## Sheets that contain sulfur: ionisation energy and minimum direct gap

Using CP2K with rev-vdW-DF2, we calculated the ionisation energy and minimum direct gap of 15 sheets that contain sulfur. The results are tabulated here. Geometry relaxation had been carried out with PBE+D3(BJ) before these calculations.

| crystal | form | ionisation energy (eV) | minimum direct gap (eV) |
|---|---|---|---|
| ZnPS3 | 2 layers | 5.9 | 2.4 |
| HfS2 | 2 layers | 6.5 | 2.0 |
| WS2 | single layer | 5.8 | 1.9 |
| W2MoS6 | single layer | 5.9 | 1.9 |
| MoS2 | 3 layers | 5.5 | 1.7 |
| ZrHfSn2S8 | 2 layers | 6.8 | 1.5 |
| NbReWS6 | single layer | 5.9 | 1.4 |
| ReSeS | single layer | 5.4 | 1.4 |
| NbReMo2S8 | single layer | 5.6 | 1.2 |
| ZrHfS4 | single layer | 6.6 | 1.1 |
| Hf3Se2S4 | 2 layers | 6.1 | 1.0 |
| ZrHf2Se2S4 | 2 layers | 6.1 | 0.9 |
| ZrHf2Se4S2 | single layer | 5.9 | 0.6 |
| Hf3TiS8 | single layer | 6.4 | 0.6 |
| PtSeS | 3 layers | 5.1 | 0.6 |

The highest ionisation energy in the table belongs to ZrHfSn2S8 (6.8 eV), the lowest to PtSeS (5.1 eV). Within this table, minimum direct gap gives little indication of ionisation energy. Among the 7 crystals that contain hafnium, the mean ionisation energy is 6.3 eV. For all others it is 5.6 eV.